For each of 9 point defects in crystals that contain potassium, the distance to the site's neighbours and maximum gap near the Fermi level were calculated with LDA, using VASP, and are entered in the table.

```
crystal   crystal structure                                           defect  mean distance to neighbours (Å)  max. gap near the Fermi level (eV)
RbKIBr                  R3m                        S-doped, cell of 28 atoms                            3.250                                3.36
K2BrCl                 R-3m                                         14.3% Se                            3.191                                3.39
RbKCl2               P4/mmm                       Cu-doped, cell of 32 atoms                            2.882                                2.69
KScO2                  R-3m                       Rb-doped, cell of 28 atoms                            2.690                                3.47
KNaH2                P4/mmm                                           10% Sr                            2.433                                1.97
K2PtS2                 Immm                       Ga-doped, cell of 35 atoms                            2.344                                1.22
K2TaNbO6             P4/mmm                       Ti-doped, cell of 40 atoms                            1.971                                1.50
KNbO3                  P4mm  25% W, +2.25% biaxial strain in the (001) plane                            1.953                                1.40
KLaTi2O6             P4/mmm                                          16.7% N                            1.924                                1.11
```

- S-doped RbKIBr has the largest distance to the site's neighbours, at 3.250 Å. KLaTi2O6 with 16.7% N has the smallest, at 1.924 Å.
- On the whole, crystals with a larger distance to the site's neighbours also have a larger maximum gap near the Fermi level, though not without exception.
- S-doped RbKIBr goes against this: its distance to the site's neighbours is larger than that of Rb-doped KScO2 (3.250 Å against 2.690 Å), yet its maximum gap near the Fermi level of 3.36 eV is smaller than the 3.47 eV of Rb-doped KScO2.